Crystals with the wurtzite structure: bulk modulus and lattice parameter c

For 8 crystals with the wurtzite structure, the table gives the bulk modulus and lattice parameter c as calculated with PET-MAD-S 1.6+D3(BJ) in UPET.

\begin{tabular}{lrr}
\hline
crystal & bulk modulus (GPa) & c (Å) \\
\hline
GaP & 82.8 & 6.311 \\
InP & 67.2 & 6.821 \\
ZnO & 151.1 & 5.197 \\
HgTe & 42.0 & 7.600 \\
MgTe & 35.9 & 7.424 \\
GaN & 192.6 & 5.170 \\
GaAs & 66.2 & 6.571 \\
BN & 368.9 & 4.200 \\
\hline
\end{tabular}

A higher bulk modulus tends to go with a smaller lattice parameter c. Not all crystals follow this. InP has a higher bulk modulus than GaAs (67.2 GPa against 66.2 GPa) but a larger lattice parameter c (6.821 Å against 6.571 Å). HgTe has the largest lattice parameter c in the table, 7.600 Å, and BN the smallest lattice parameter c, 4.200 Å. Down the group, the lattice parameter c rises step by step: GaN 5.170 Å, GaP 6.311 Å, GaAs 6.571 Å.